**Calculated density, elastic constant C33, volume per atom and bulk modulus of crystals of two elements**

Here you will find 14 crystals of two elements with their density, elastic constant C33, volume per atom and bulk modulus, each value calculated using LDA as implemented in VASP 6.6.1.

```
crystal,structure,density (g/cm³),C33 (GPa),volume per atom (Å³),bulk modulus (GPa)
NbB2,P6/mmm,7.1,488.33,8.959,314
TiB2,P6/mmm,4.7,495.07,8.218,280
AuPt,R-3m,20.7,331.18,15.692,248
GaN,wurtzite,6.3,412.79,11.091,203
BP,wurtzite,3.0,478.75,11.380,175
CdAg,P4/mmm,10.5,118.20,17.492,112
SiGe,wurtzite,4.0,199.87,21.068,85
Si5Sn,I-4m2,3.3,136.54,21.911,84
InP,wurtzite,4.9,138.11,24.781,71
CdS,wurtzite,5.0,103.69,24.062,68
SiSn,P-6m2,4.6,140.18,26.588,64
MoS2,P6_3/mmc,5.2,55.46,17.019,62
BiSb,R3m,8.7,53.99,31.630,46
HfSe2,CdI2 type,8.0,44.75,23.308,36
```

The elastic constant C33 spans a range from 44.75 GPa for HfSe2 up to 495.07 GPa for TiB2, which mark the lowest and highest values in the set. Crystals with a higher elastic constant C33 tend to have a higher bulk modulus as well, though the trend has exceptions. There are exceptions, SiSn among them. Its elastic constant C33 (140.18 GPa) is higher than that of CdAg (118.20 GPa), while its bulk modulus (64 GPa) is lower than that of CdAg (112 GPa). Averaged over the 3 crystals that contain boron, the elastic constant C33 is 487.38 GPa, compared with 157.71 GPa for the rest.